The table below gives the ionisation energy, electron affinity and band gap of 7 films that contain magnesium, calculated with HSE06+D3(BJ) in VASP. The crystal structures were relaxed beforehand with PBE, a different method from the one used for the values here.

```
crystal          crystal structure    film  ionisation energy (eV)  electron affinity (eV)  band gap (eV)
MgO(001)                 rock salt  17.0 Å                    6.38                   1.419           4.96
Na2MgPb(10-10)            P6_3/mmc   4.5 Å                    2.89                   2.417           0.48
CaMgH4(100)                 P2_1/m  17.3 Å                    6.48                   2.894           3.58
Mg3ZnO4(010)                  C2/m   7.6 Å                    5.65                   2.908           2.74
MgZnO2(11-20)                 P3m1   4.9 Å                    6.78                   3.026           3.76
MgPbO2(100)                 P4/nmm   9.6 Å                    5.69                   3.340           2.35
BaMg2Sb2(10-11)              P-3m1  14.9 Å                    4.96                   3.624           1.34
```

In terms of band gap, MgO(001) (4.96 eV) and Na2MgPb(10-10) (0.48 eV) mark the two ends of the range. Taken as a whole, the table suggests that a higher ionisation energy usually accompanies a larger band gap. MgO(001) and CaMgH4(100) illustrate an exception: the band gap of MgO(001) (4.96 eV) is larger than that of CaMgH4(100) (3.58 eV), but the ionisation energy of MgO(001) (6.38 eV) is lower than that of CaMgH4(100) (6.48 eV).